The 11 films with (010) faces in the table below are compared by their mean nearest-neighbour distance and surface energy, which were computed with UPET 0.3.1 at the PET-OMat-S+D3(BJ) level.

```
crystal	crystal structure	film	mean nearest-neighbour distance (Å)	surface energy (J/m²)
LiTaO3(010)	Cmcm	3.8 Å	1.91	3.03
HfPdSi(010)	Pnma	7.7 Å	2.52	2.75
Li3Al2GaO6(010)	C2/m	12.8 Å	1.91	2.41
Sc4InN5(010)	Immm	4.6 Å	2.18	1.47
SnSiO4(010)	P2_1/c	9.1 Å	1.79	1.26
Al2InSbAs2(010)	Imm2	6.4 Å	2.55	0.78
TaVO5(010)	P2_1/m	5.6 Å	1.79	0.72
ZnSb(010)	Pbca	11.5 Å	2.62	0.60
Cd5HgTe3Se3(010)	Cm	6.7 Å	2.67	0.40
Cd4TeSeS2(010)	Cm	8.6 Å	2.56	0.39
BaCl2(010)	Pnma	4.7 Å	3.06	0.29
```

In most cases, the crystals with a higher surface energy are the ones whose mean nearest-neighbour distance is smaller, so the two properties tend to change in opposite directions. One exception can be seen when comparing HfPdSi(010) with TaVO5(010). Although HfPdSi(010) has the higher surface energy (2.75 J/m² against 0.72 J/m²), its mean nearest-neighbour distance of 2.52 Å is larger than that of TaVO5(010), which is 1.79 Å.